Here are the calculated density, effective hole mass and band gap of 8 crystals that contain indium. Method: r2SCAN, run in VASP.

| crystal | structure | density (g/cm³) | hole mass (mₑ) | band gap (eV) |
|---|---|---|---|---|
| NaInS2 | I-42d | 3.2 | 0.722 | 2.539 |
| Al3In5N8 | P3m1 | 5.8 | 0.446 | 0.900 |
| Al2GaIn5N8 | Cm | 6.2 | 0.378 | 0.921 |
| Ga4InP5 | Cm | 4.3 | 0.249 | 1.775 |
| AlGa2In2P5 | C2 | 4.1 | 0.247 | 1.746 |
| Al3InSb2As2 | P-4m2 | 4.4 | 0.188 | 1.309 |
| AlInSe2 | Pmmn | 5.0 | 0.169 | 0.333 |
| Al2GaInSb4 | P1 | 4.9 | 0.129 | 0.717 |

- Of all crystals here, Al2GaIn5N8 has the highest density (6.2 g/cm³) and NaInS2 the lowest density (3.2 g/cm³).
- Crystals with a larger band gap mostly have a lower density.
- Al2GaIn5N8 and AlInSe2 break the trend. With 0.921 eV, the band gap of Al2GaIn5N8 is larger than the 0.333 eV of AlInSe2. The density of Al2GaIn5N8 is higher, though: 6.2 g/cm³ against 5.0 g/cm³.